**Crystals that contain manganese: net spin moment per atom and basal-plane Drude plasma energy**

For 14 crystals that contain manganese, net spin moment per atom and basal-plane Drude plasma energy were computed with PBE, using VASP, and are collected below.

```
crystal            net moment per atom (μB)  basal-plane Drude plasma energy (eV)
MnAu4 (I4/m)                           0.83                                 6.594
MnAu2 (I4/mmm)                         1.35                                 6.460
MnCo3 (P-6m2)                          0.92                                 6.093
MnFe2Ni (P4mm)                         0.85                                 5.777
MnFe2Co (P3m1)                         0.38                                 5.665
MnPd (NiAs type)                       2.13                                 5.589
MnFe2Ni (P3m1)                         0.56                                 5.335
Mn2CoPd (P-6m2)                        2.31                                 5.057
MnGa (P4/mmm)                          1.25                                 4.953
MnCo2Ni (P4mm)                         0.99                                 4.785
Mn2PdPt (P4mm)                         1.56                                 4.711
MnCoNiPt (P4mm)                        1.27                                 4.663
TaMnMoP3 (R3)                          0.13                                 2.851
LaMn2Si2 (I4/mmm)                      0.72                                 2.627
```

Knowing the basal-plane Drude plasma energy of a crystal here says little about its net spin moment per atom. Although MnFe2Co and MnPd hardly differ in basal-plane Drude plasma energy (5.665 eV versus 5.589 eV), their net spin moment per atom values, 0.38 μB and 2.13 μB, are clearly different. Of all entries, MnAu4 comes out with the highest basal-plane Drude plasma energy (6.594 eV) and LaMn2Si2 with the lowest basal-plane Drude plasma energy (2.627 eV).